**Minimum direct gaps for a set of crystals of three elements**

For 17 crystals of three elements, we calculated the minimum direct gaps with vdW-DF-cx, using SIESTA 5.4.2, and collect the results in the following table. We did not relax the structures again. They had already been relaxed with PBEsol. Unlike the other columns, the mean atomic mass does not come from the calculations but simply from the formula.

| crystal | structure | minimum direct gap (eV) | mean atomic mass (u) |
|---|---|---|---|
| Mg3ZnO4 | R-3m | 3.46 | 25 |
| Hf3N2O3 | Cmcm | 3.38 | 76 |
| Si3Ge3N8 | R3 | 3.11 | 30 |
| KSbO3 | R-3 | 3.02 | 42 |
| Mg8Se3S5 | P3m1 | 2.85 | 37 |
| Mg2TiO4 | Imma | 2.75 | 23 |
| ZrTiO4 | P2_1 | 2.65 | 34 |
| Mg5TeS4 | I-4m2 | 2.10 | 38 |
| BaTiO3 | cubic perovskite | 1.92 | 47 |
| InSbO4 | P3_121 | 1.84 | 50 |
| LiAlS2 | R3m | 1.61 | 25 |
| HfGeO4 | Cmmm | 1.52 | 53 |
| Zn5TeS4 | I-4m2 | 1.44 | 58 |
| KBiO2 | P4mm | 1.19 | 70 |
| Ga2CoO4 | spinel | 0.74 | 37 |
| BPC2 | P222_1 | 0.73 | 16 |
| Al3GaSe6 | R-3 | 0.31 | 62 |

We find no clear connection between the mean atomic mass and the minimum direct gap for these crystals. Averaged over the 4 crystals that contain magnesium, the minimum direct gap is 2.79 eV. For the others, the mean is 1.80 eV. Of all entries, Mg3ZnO4 shows the largest minimum direct gap, at 3.46 eV, while Al3GaSe6 shows the smallest minimum direct gap, at 0.31 eV.